# Crystals that contain arsenic: mean nearest-neighbour distance and density of states near the Fermi level

Below are 10 crystals that contain arsenic with their mean nearest-neighbour distance and density of states near the Fermi level, calculated with r2SCAN using GPAW 26.7.0.

```json
[
  {"crystal": "CoNiAsP (Pmm2)", "mean nearest-neighbour distance (Å)": 2.33, "DOS within 0.2 eV of the Fermi level (states/eV per atom)": 0.6},
  {"crystal": "TaNb3As2P2 (Pmm2)", "mean nearest-neighbour distance (Å)": 2.56, "DOS within 0.2 eV of the Fermi level (states/eV per atom)": 0.2},
  {"crystal": "TlPd5As (P4/mmm)", "mean nearest-neighbour distance (Å)": 2.60, "DOS within 0.2 eV of the Fermi level (states/eV per atom)": 0.2},
  {"crystal": "LaPd2As2 (I4/mmm)", "mean nearest-neighbour distance (Å)": 2.69, "DOS within 0.2 eV of the Fermi level (states/eV per atom)": 0.3},
  {"crystal": "ScAl2InAs4 (I4/mmm)", "mean nearest-neighbour distance (Å)": 2.73, "DOS within 0.2 eV of the Fermi level (states/eV per atom)": 0.3},
  {"crystal": "ScAs (rock salt)", "mean nearest-neighbour distance (Å)": 2.74, "DOS within 0.2 eV of the Fermi level (states/eV per atom)": 0.1},
  {"crystal": "ZnHgAs (half-Heusler)", "mean nearest-neighbour distance (Å)": 2.80, "DOS within 0.2 eV of the Fermi level (states/eV per atom)": 0.5},
  {"crystal": "Al4Sb3As (Cmmm)", "mean nearest-neighbour distance (Å)": 2.88, "DOS within 0.2 eV of the Fermi level (states/eV per atom)": 0.4},
  {"crystal": "YAs (rock salt)", "mean nearest-neighbour distance (Å)": 2.91, "DOS within 0.2 eV of the Fermi level (states/eV per atom)": 0.1},
  {"crystal": "Ce2GaSb4As (I4mm)", "mean nearest-neighbour distance (Å)": 3.12, "DOS within 0.2 eV of the Fermi level (states/eV per atom)": 0.9}
]
```

In this set, the mean nearest-neighbour distance and the density of states near the Fermi level seem to vary independently of each other. The largest mean nearest-neighbour distance belongs to Ce2GaSb4As (3.12 Å), the smallest mean nearest-neighbour distance to CoNiAsP (2.33 Å).